Numerical results for point defects in crystals that contain nitrogen: distance to the site's neighbours and density of states near the Fermi level

Calculations with WC in SIESTA gave the distance to the site's neighbours and density of states near the Fermi level of 7 point defects in crystals that contain nitrogen, which the table reports.

| crystal | crystal structure | defect | mean distance to neighbours (Å) | DOS within 0.4 eV of the Fermi level (states/eV per atom) |
|---|---|---|---|---|
| Ga2PN | P3m1 | 5.56% Si | 1.795 | 0.1 |
| GaIn3AsN3 | Pm | 16.7% Cd | 2.218 | 0.1 |
| InBSbN | P3m1 | 11.1% Si, −1.2% biaxial strain in the (0001) plane | 1.979 | 0.1 |
| TaV2N3 | P-6m2 | 8.33% O | 2.105 | 0.2 |
| Ta4NbN5 | P-6m2 | 20% C | 2.217 | 0.3 |
| W4MoN5 | Amm2 | 25% Zr | 2.272 | 0.4 |
| HfTi4N5 | R-3m | 20% O | 2.240 | 0.4 |

Ordering the crystals by density of states near the Fermi level shows that the distance to the site's neighbours is generally larger where the density of states near the Fermi level is higher. Compared with GaIn3AsN3 with 16.7% Cd, TaV2N3 with 8.33% O has a higher density of states near the Fermi level (0.2 states/eV per atom against 0.1 states/eV per atom) but a distance to the site's neighbours that is smaller (2.105 Å against 2.218 Å). This pair runs against the tendency. Of all entries, W4MoN5 with 25% Zr has the largest distance to the site's neighbours (2.272 Å) and Ga2PN with 5.56% Si the smallest distance to the site's neighbours (1.795 Å).